The table lists the distance to the site's neighbours, density of states near the Fermi level and change in volume per atom of 11 point defects in crystals that contain silicon, calculated with LAK in VASP.

```
crystal     crystal structure                                             defect  mean distance to neighbours (Å)  DOS within 0.4 eV of the Fermi level (states/eV per atom)  change in volume (%)
LaSi                     Cmcm                                           12.5% Zr                           3.4005                                                      0.629                  −4.0
V2Co3Si4                P-3m1                                           16.7% Pd                           2.5072                                                      0.507                   3.4
TiSi2                    Fddd                                             25% Ga                           2.7186                                                      0.470                   4.8
HfTaPd2Si4                 Pm      25% Pt, −1% biaxial strain in the (100) plane                           2.6174                                                      0.342                   0.1
PdPt3Si3Ge                 Pm  16.7% As, +1.5% biaxial strain in the (100) plane                           2.6974                                                      0.290                   1.9
CoNiSi4                  Pmmn                         Mn-doped, cell of 24 atoms                           2.3207                                                      0.277                   0.9
Pt3IrSi3Ge                 Pm                                           8.33% Ga                           2.7536                                                      0.249                   1.1
CoNi3Si8                 Pmmm                         Cu-doped, cell of 24 atoms                           2.3896                                                      0.219                   1.6
PtSi                     Pnma                                             25% Ga                           2.6665                                                      0.213                   1.3
Si2Ge3Sn                 P3m1                         Bi-doped, cell of 24 atoms                           2.7934                                                      0.124                   4.5
Si6SnC                    R3m                         Bi-doped, cell of 32 atoms                           2.5779                                                      0.118                   0.9
```

Across the entries, the density of states near the Fermi level and the distance to the site's neighbours varied without a clear pattern between them. The largest distance to the site's neighbours in the table belonged to LaSi with 12.5% Zr (3.4005 Å), the smallest to Mn-doped CoNiSi4 (2.3207 Å).